Calculations with PBE in VASP 6.6.1 gave the densities of 8 crystals of two elements shown in the table. The mean atomic mass listed for each crystal follows directly from its formula.

| crystal | structure | mean atomic mass (u) | density (g/cm³) |
|---|---|---|---|
| TaSi | rock salt | 104.52 | 10.155 |
| Mg5Hg3 | P6_3/mcm | 90.41 | 6.765 |
| NiRu | Cmmm | 79.88 | 10.398 |
| Zn3Ag | P-6m2 | 76.00 | 8.049 |
| MnSe | NiAs type | 66.95 | 5.799 |
| FeNi7 | Fm-3m | 58.34 | 8.809 |
| Li7Pb2 | Cmmm | 51.44 | 4.583 |
| TiF3 | ReO3 type | 26.22 | 2.827 |

The highest density in the table is that of NiRu (10.398 g/cm³), the lowest that of TiF3 (2.827 g/cm³). A higher density mostly goes with a higher mean atomic mass.

The tendency does not hold for FeNi7 compared with Mg5Hg3. Although FeNi7 has the higher density (8.809 g/cm³, against 6.765 g/cm³ for Mg5Hg3), its mean atomic mass of 58.34 u is lower than the 90.41 u of Mg5Hg3. Although Mg5Hg3 has heavier atoms, its volume per atom of 22.192 Å³, compared with 10.996 Å³ for FeNi7, makes it the less dense of the two.